For 13 crystals of space group Pm that contain phosphorus we ran PBEsol calculations in VASP 6.6.1. The table shows the resulting volume per atom, formation energy and Young's modulus.

```
crystal       volume per atom (Å³)  formation energy (eV/atom)  Young's modulus (GPa)
GaIn3Sb3P                   30.689                      -0.068                     58
K4Na4AsPCl2                 28.813                      -0.801                     18
Al3GaSb3P                   26.663                      -0.166                     80
GaIn3SbP3                   26.163                      -0.142                     77
In4AsP3                     26.054                      -0.190                     79
Al2In2SbAsP2                25.607                      -0.235                     81
Ga4Sb2AsP                   24.692                      -0.204                     94
AlGa3SbAs2P                 23.415                      -0.286                    101
Al4AsP3                     21.046                      -0.536                    109
Ga4AsP3                     20.678                      -0.367                    124
Al7GaP8                     20.427                      -0.548                    115
Al4PN3                      12.489                      -1.055                    207
Li6AsPO8                    10.066                      -2.236                    100
```

If you compare pairs of crystals, the one with the higher Young's modulus mostly has the smaller volume per atom. Compare Ga4AsP3 with Li6AsPO8: Ga4AsP3 has a higher Young's modulus (124 GPa versus 100 GPa), and still its volume per atom of 20.678 Å³ is larger than the 10.066 Å³ of Li6AsPO8.